**Band gaps of crystals of space group Cmc2_1**

For 15 crystals of space group Cmc2_1, the band gaps were obtained from HSE06 calculations carried out with VASP 6.6.1, and the results are collected in the following table. The atomic positions and cell shapes had been optimized beforehand with PBEsol. Mean atomic masses are fixed by the chemical formula and therefore require no calculation.

```
crystal    mean atomic mass (u)  band gap (eV)
LiSi2N3                    17.5           6.54
MgPb2Se2S                 104.8           1.56
Ti2SN2                     31.2           2.24
Ti2N2O                     27.9           3.25
Ba2YGaS5                   66.0           2.69
Si2Ge3Sn                   65.5           0.81
BaCa2As2                   73.5           1.28
Si2N2O                     20.0           6.58
BaSrSnO4                   58.2           4.40
Mg3Ti2O7                   23.4           4.46
Al3Sb2P                    59.2           1.94
Ag2GeS3                    64.1           1.60
Cu2SiO3                    33.9           2.96
AlIn2N3                    49.8           2.09
Ti2SeN2                    40.5           1.61
```

- Of all the entries, Si2N2O shows the largest band gap (6.58 eV) and Si2Ge3Sn the smallest (0.81 eV).
- As a rule, those crystals whose mean atomic mass is higher have a band gap that is smaller.
- An exception is Ba2YGaS5 compared with Ti2SeN2. Its mean atomic mass is higher: 66.0 u versus 40.5 u. Its band gap is larger: 2.69 eV versus 1.61 eV.
- A mean band gap of 4.33 eV is found for the 5 entries that contain oxygen, against 2.24 eV for the rest of the table.
- For BaSrSnO4 the mean atomic mass is 58.2 u and for Al3Sb2P it is 59.2 u, nearly the same value, but the band gap is 4.40 eV for the former and 1.94 eV for the latter.